Computed density, density of states near the Fermi level and volume per atom, crystals that contain tungsten

This data set lists the density, density of states near the Fermi level and volume per atom of 10 crystals that contain tungsten. All values were calculated with WC in SIESTA.

<table>
<tr><th>crystal</th><th>structure</th><th>density (g/cm³)</th><th>DOS within 0.2 eV of the Fermi level (states/eV per atom)</th><th>volume per atom (Å³)</th></tr>
<tr><td>WB4</td><td>Immm</td><td>8.8</td><td>0.082</td><td>8.5</td></tr>
<tr><td>Al4CuW</td><td>I4/mmm</td><td>5.6</td><td>0.146</td><td>17.7</td></tr>
<tr><td>ReWO6</td><td>P4/mmm</td><td>7.1</td><td>0.161</td><td>13.6</td></tr>
<tr><td>ZrWTe8</td><td>P422</td><td>7.3</td><td>0.290</td><td>29.6</td></tr>
<tr><td>TiWO4</td><td>I-4m2</td><td>7.6</td><td>0.298</td><td>10.8</td></tr>
<tr><td>TiWN</td><td>P3m1</td><td>11.3</td><td>0.413</td><td>12.0</td></tr>
<tr><td>VWO4</td><td>Cmmm</td><td>7.9</td><td>0.499</td><td>10.5</td></tr>
<tr><td>WMo</td><td>Cmm2</td><td>14.8</td><td>0.565</td><td>15.7</td></tr>
<tr><td>W2Mo5</td><td>C2/m</td><td>12.9</td><td>0.572</td><td>15.6</td></tr>
<tr><td>CoW</td><td>CsCl type</td><td>15.2</td><td>1.817</td><td>13.2</td></tr>
</table>

There is a broad tendency for a higher density of states near the Fermi level to go with a higher density. One counter-example is ZrWTe8, whose density of states near the Fermi level of 0.290 states/eV per atom is higher than the 0.082 states/eV per atom of WB4. Even so, its density is lower, at 7.3 g/cm³ compared with 8.8 g/cm³. Across the set, density of states near the Fermi level ranges from 0.082 states/eV per atom for WB4 to 1.817 states/eV per atom for CoW.